## Crystals that contain lead: calculated mean nearest-neighbour distance and density

For 13 crystals that contain lead, the table gives the mean nearest-neighbour distance and density. These values come from calculations with PBE, carried out in VASP. The column for mean atomic mass is determined by the formula alone, not by the calculations.

| crystal | mean nearest-neighbour distance (Å) | mean atomic mass (u) | density (g/cm³) |
|---|---|---|---|
| GaPb2BiO6 (Fm-3m) | 2.1886 | 78.9 | 9.437 |
| Pt2PbTeS2 (P-4m2) | 2.4806 | 131.5 | 8.698 |
| YbPbTe2 (R-3m) | 3.2154 | 158.9 | 7.768 |
| CdPbSe2 (I4/mcm) | 2.8672 | 119.4 | 7.647 |
| Pb4TeS3 (P1) | 3.0241 | 131.6 | 7.533 |
| SnPb2Se3 (P-3m1) | 3.0724 | 128.3 | 7.266 |
| SrNb2PbO6 (P4/mmm) | 2.1972 | 57.7 | 7.091 |
| Ge2PbTe3 (P-3m1) | 3.0633 | 122.5 | 6.823 |
| Ag2SnPbS4 (C2/m) | 2.7214 | 83.7 | 6.488 |
| SrZr2PbO6 (P4mm) | 2.1652 | 57.3 | 6.423 |
| Si4Ge2PbC3 (P3m1) | 2.1211 | 50.1 | 5.383 |
| Na2PbPBr (Cmmm) | 2.8371 | 72.8 | 4.082 |
| Si2GePbO8 (P3m1) | 1.6712 | 38.7 | 2.969 |

As a rule, though not a strict one, the crystals with a higher mean atomic mass are also those with a higher density. The tendency does not always hold. For Pb4TeS3 the mean atomic mass is 131.6 u, for GaPb2BiO6 it is 78.9 u. The density of Pb4TeS3 is 7.533 g/cm³, which is lower than the 9.437 g/cm³ of GaPb2BiO6. The density of Pb4TeS3 is below that of GaPb2BiO6 even though its atoms are heavier on average. This is explained entirely by the volume per atom, which is 29.0 Å³ for Pb4TeS3 and 13.9 Å³ for GaPb2BiO6, since density is mean atomic mass over that volume. The mean density is 5.058 g/cm³ for the 3 crystals that contain germanium and 7.243 g/cm³ for all the others. The highest density in the table belongs to GaPb2BiO6, at 9.437 g/cm³, and the lowest to Si2GePbO8, at 2.969 g/cm³.